The table below lists 17 crystals of space group P2_1/c that contain oxygen with their minimum direct gap, density and mean nearest-neighbour distance, all calculated with PBEsol in Quantum ESPRESSO 7.5.

```
crystal    minimum direct gap (eV)  density (g/cm³)  mean nearest-neighbour distance (Å)
BaLa2HfO6                     3.74            7.079                                 2.19
Bi2O3                         2.35            9.535                                 2.18
La2CdSnO6                     1.27            7.115                                 2.14
ScOF                          4.69            3.917                                 2.08
HfSnO4                        2.56            8.085                                 2.07
La2MgTiO6                     3.27            6.136                                 2.05
TaIrO4                        0.77           11.916                                 2.02
YTaO4                         2.78            7.122                                 2.01
LiYO2                         4.22            4.162                                 1.99
NbAlO4                        2.23            5.408                                 1.92
WMoO6                         0.34            5.935                                 1.90
BaPO3                         5.18            4.106                                 1.77
Y2Si2O7                       5.03            4.073                                 1.75
CaMgO4                        3.55            3.215                                 1.72
CsHSO4                        5.67            3.359                                 1.57
LiBO2                         5.48            2.217                                 1.50
CuBO2                         1.65            3.984                                 1.49
```

TaIrO4 has the highest density of the table, 11.916 g/cm³. At the other end is LiBO2, with 2.217 g/cm³. Crystals with a larger mean nearest-neighbour distance mostly have a higher density as well, although this is a tendency rather than a strict rule. Not every pair follows this. Although ScOF has a larger mean nearest-neighbour distance than WMoO6 (2.08 Å against 1.90 Å), its density is lower (3.917 g/cm³ against 5.935 g/cm³). Although TaIrO4 and YTaO4 share nearly the same mean nearest-neighbour distance, 2.02 Å and 2.01 Å, they differ clearly in density, which is 11.916 g/cm³ for TaIrO4 and 7.122 g/cm³ for YTaO4.